### Calculated defect formation energy and maximum gap near the Fermi level for point defects in crystals that contain oxygen

Calculations with PBEsol in VASP gave the defect formation energy and maximum gap near the Fermi level for 8 point defects in crystals that contain oxygen, which are tabulated below.

| crystal | crystal structure | defect | defect formation energy (eV) | max. gap near the Fermi level (eV) |
|---|---|---|---|---|
| ZnPt3O6 | Cmmm | Pt vacancy (4-fold site), cell of 29 atoms | 2.6 | 1.042 |
| Sc2GaInO6 | P-3m1 | Ga-on-Sc antisite, cell of 30 atoms | 3.6 | 2.088 |
| Ga3InO6 | R3 | In-on-Ga antisite (site 2 of 3), cell of 40 atoms | 1.0 | 2.123 |
| ZrHfTi2O8 | I-4 | O vacancy (site 1 of 2), cell of 23 atoms | 5.6 | 2.255 |
| ZrHf2TiO8 | Pm | O vacancy (next to 1 Ti), cell of 23 atoms | 5.8 | 2.481 |
| Sc2AlInO6 | R3 | O interstitial, cell of 41 atoms | 1.5 | 3.752 |
| Li2O | antifluorite | O interstitial, cell of 49 atoms | 6.8 | 4.019 |
| LuYSi2O7 | C2 | O interstitial, cell of 34 atoms | 1.3 | 4.307 |

The calculations placed the O interstitial in LuYSi2O7 at the top of the range in maximum gap near the Fermi level, with 4.307 eV, and the Pt vacancy in ZnPt3O6 at the bottom, with 1.042 eV. No clear relation between the maximum gap near the Fermi level and the defect formation energy was found in this table. The defect formation energy of the Ga-on-Sc antisite in Sc2GaInO6 (3.6 eV) and that of the In-on-Ga antisite in Ga3InO6 (1.0 eV) differed clearly, although their maximum gap near the Fermi level was nearly the same, at 2.088 eV and 2.123 eV.

Neutral defects were assumed throughout. Atoms added or removed were exchanged with the pure elements when computing defect energies.